# Point defects in crystals that contain aluminium: maximum shift of a host atom, density of states near the Fermi level and outward shift of the neighbours

Here are 9 point defects in crystals that contain aluminium. Their maximum shift of a host atom, density of states near the Fermi level and outward shift of the neighbours were calculated with r2SCAN in VASP 6.6.1.

```
crystal      crystal structure                                                       defect  max. shift of a host atom (Å)  DOS within 0.4 eV of the Fermi level (states/eV per atom)  mean outward shift of neighbours (Å)
AlCo                 CsCl type                          Co-on-Al antisite, cell of 32 atoms                          0.017                                                        0.4                                -0.017
AlNi3               Cu3Au type                                 Al vacancy, cell of 31 atoms                          0.035                                                        0.7                                -0.035
Al3In3As2N4               P3m1                    N vacancy (site 3 of 4), cell of 35 atoms                          0.155                                                        0.1                                -0.052
AlInSbN                   P3m1            Sb-on-In antisite (3-fold site), cell of 32 atoms                          0.080                                                        0.2                                 0.077
LiAl2Pt                Heusler                          Al-on-Li antisite, cell of 32 atoms                          0.062                                                        0.2                                 0.062
SrAl4                   I4/mmm                   Al vacancy (4-fold site), cell of 44 atoms                          0.104                                                        0.3                                -0.101
Li2AlAg                  F-43m  Ag-on-Li antisite (next to 4 Al and 4 Li), cell of 32 atoms                          0.040                                                        0.3                                -0.017
ScAl3               Cu3Au type                          Sc-on-Al antisite, cell of 32 atoms                          0.077                                                        0.4                                 0.037
Al7Cu                     C2/m            Cu-on-Al antisite (site 2 of 4), cell of 24 atoms                          0.039                                                        0.4                                -0.031
```

The largest maximum shift of a host atom belongs to the N vacancy in Al3In3As2N4 (0.155 Å) and the smallest to the Co-on-Al antisite in AlCo (0.017 Å). Crystals with a higher density of states near the Fermi level mostly have a smaller maximum shift of a host atom. Compare the Al vacancy in SrAl4 and the Al-on-Li antisite in LiAl2Pt: the density of states near the Fermi level of the Al vacancy in SrAl4 is higher (0.3 states/eV per atom against 0.2 states/eV per atom), while its maximum shift of a host atom is larger (0.104 Å against 0.062 Å).